**Crystals that contain germanium compared by elastic constant C11, elastic constant C33 and shear modulus**

This table collects 13 crystals that contain germanium together with their elastic constant C11, elastic constant C33 and shear modulus. The values come from calculations with GFN1-xTB, run in tblite. The mean atomic mass in the table is not a result of the calculations. It follows directly from the chemical formula.

| crystal | structure | C11 (GPa) | C33 (GPa) | shear modulus (GPa) | mean atomic mass (u) |
|---|---|---|---|---|---|
| GeC3 | P-4m2 | 553.6 | 583.6 | 201.16 | 27.2 |
| Si2Ge | P3m1 | 142.6 | 149.7 | 42.07 | 42.9 |
| Ge5C7 | P3m1 | 291.2 | 87.2 | 42.06 | 37.3 |
| SiGe7 | P3m1 | 120.8 | 127.2 | 34.13 | 67.1 |
| SiGe11 | P3m1 | 120.9 | 131.4 | 33.73 | 68.9 |
| Si6GePb | P3m1 | 99.0 | 125.2 | 25.96 | 56.0 |
| Ge3Sn | P-6m2 | 97.8 | 116.8 | 25.91 | 84.1 |
| Si5Ge2Pb | R3m | 95.9 | 116.9 | 25.79 | 61.6 |
| Ge7Pb | P3m1 | 90.5 | 109.3 | 23.20 | 89.5 |
| Si4Ge3Sn5 | P3m1 | 86.6 | 120.1 | 22.26 | 77.0 |
| Si2GeSn3 | P3m1 | 102.0 | 102.5 | 21.69 | 80.8 |
| Ge3C | P-6m2 | 82.5 | 197.5 | 18.58 | 57.5 |
| Ge3Sn4Pb | P3m1 | 80.8 | 101.7 | 16.20 | 112.5 |

Crystals with a higher elastic constant C11 mostly have a higher shear modulus as well. Si2GeSn3 and Si5Ge2Pb go against this. With 102.0 GPa, Si2GeSn3 has the higher elastic constant C11 (for Si5Ge2Pb it is 95.9 GPa), but the shear modulus of Si2GeSn3, 21.69 GPa, is lower than that of Si5Ge2Pb, 25.79 GPa. Of all the crystals in the table, GeC3 has the highest shear modulus, 201.16 GPa, and Ge3Sn4Pb has the lowest, 16.20 GPa. If you take only the 3 crystals that contain carbon, their shear modulus averages 87.27 GPa, compared with 27.09 GPa for the rest.